The mean nearest-neighbour distance, density and maximum atomic spin moment in this table belong to 6 crystals of space group Cm and result from calculations with PBE in the unnamed code. The formula alone fixes the mean atomic mass, so this column does not come from the calculations.

```
crystal      mean nearest-neighbour distance (Å)  mean atomic mass (u)  density (g/cm³)  max. spin moment of an atom (μB)
CrW2N3                                     2.112                  76.9           12.988                               1.8
Nb3Co3Ni5                                  2.555                  68.1            9.032                               0.2
Ti2Nb3VN6                                  2.100                  42.5            6.965                               0.3
VCrCd2Pt2                                  2.661                 119.7            9.916                               3.4
MnFe5Ge2Sn2                                2.539                  71.7            7.978                               2.2
ZnCdNi2O4                                  1.994                  44.9            5.906                               1.5
```

The mean nearest-neighbour distance is largest for VCrCd2Pt2, at 2.661 Å, and smallest for ZnCdNi2O4, at 1.994 Å. As the mean nearest-neighbour distance rises, the mean atomic mass tends to rise too.

The tendency breaks for Nb3Co3Ni5 and CrW2N3. With 2.555 Å against 2.112 Å, the mean nearest-neighbour distance of Nb3Co3Ni5 is larger, yet its mean atomic mass (68.1 u) is lower than that of CrW2N3 (76.9 u). A similar mean nearest-neighbour distance does not guarantee a similar mean atomic mass: CrW2N3 and Ti2Nb3VN6 have 2.112 Å and 2.100 Å, but 76.9 u and 42.5 u.

These calculations do not tell us whether all of these crystals can be made. Some of them exist only on paper.